### Defect formation energy and maximum shift of a host atom for a set of point defects in crystals that contain calcium

The following values of defect formation energy and maximum shift of a host atom were calculated for 9 point defects in crystals that contain calcium with PBE, using GPAW.

```
crystal   crystal structure                                             defect  defect formation energy (eV)  max. shift of a host atom (Å)
CaAgP                 P-62m                  Ca interstitial, cell of 28 atoms                         4.394                          1.410
KCaCO3F               P-6m2                        K vacancy, cell of 27 atoms                         4.297                          0.253
CaBe2As2              P-3m1                       As vacancy, cell of 44 atoms                         3.640                          0.295
K2CaC2O6               R-3m                        K vacancy, cell of 32 atoms                         3.623                          0.311
CaSi2                  R-3m                  Si interstitial, cell of 25 atoms                         2.127                          1.370
CaRu2Ge2             I4/mmm                Ca-on-Ru antisite, cell of 25 atoms                         1.987                          0.247
CaBe2Ge2             P4/nmm  Be-on-Ge antisite (4-fold site), cell of 30 atoms                         0.635                          0.182
CaGaGeH                P3m1                        H vacancy, cell of 35 atoms                         0.331                          0.201
Ba3CaH8               Pm-3m                Ca-on-Ba antisite, cell of 48 atoms                         0.066                          0.201
```

Crystals with a larger maximum shift of a host atom tend to have a higher defect formation energy. The tendency does not hold for the Si interstitial in CaSi2 and the K vacancy in KCaCO3F. The maximum shift of a host atom of the Si interstitial in CaSi2 is larger, 1.370 Å against 0.253 Å, but its defect formation energy, 2.127 eV, is lower than that of the K vacancy in KCaCO3F, 4.297 eV. Of the crystals listed, the Ca interstitial in CaAgP has the largest maximum shift of a host atom (1.410 Å) and the Be-on-Ge antisite in CaBe2Ge2 the smallest maximum shift of a host atom (0.182 Å).

Neutral defects are assumed throughout. The reference for exchanged atoms is the pure elements.